Calculations with r2SCAN, carried out in GPAW 26.7.0, yielded the minimum direct gap and formation energy of the 8 crystals that contain zinc shown in the table.

```
crystal      structure  minimum direct gap (eV)  formation energy (eV/atom)
MgZnCdO3        P2_1/m                     1.76                     -1.8521
MgZn5Se3S3        P3m1                     2.21                     -1.0263
Zn2Cd3HgSe6         Cm                     0.82                     -0.6874
Sr4MgZnN4         Cmmm                     0.51                     -0.6598
Zn2CdHg3Se6       P3m1                     0.16                     -0.5148
ZnGaInTe4          I-4                     1.41                     -0.4903
ZnAg2SnS4         Ama2                     0.44                     -0.4844
Zn2CdHg3Te6       P3m1                     0.33                     -0.3685
```

The largest minimum direct gap in the table is found for MgZn5Se3S3 (2.21 eV), the smallest for Zn2CdHg3Se6 (0.16 eV). In most cases, the minimum direct gap is smaller where the formation energy is higher. The tendency is not followed by ZnGaInTe4 and Sr4MgZnN4. Although the formation energy of ZnGaInTe4 is higher (-0.4903 eV/atom against -0.6598 eV/atom), its minimum direct gap is larger than that of Sr4MgZnN4 (1.41 eV against 0.51 eV). For the 3 crystals that contain magnesium, the mean minimum direct gap amounts to 1.49 eV. For all others it is 0.63 eV.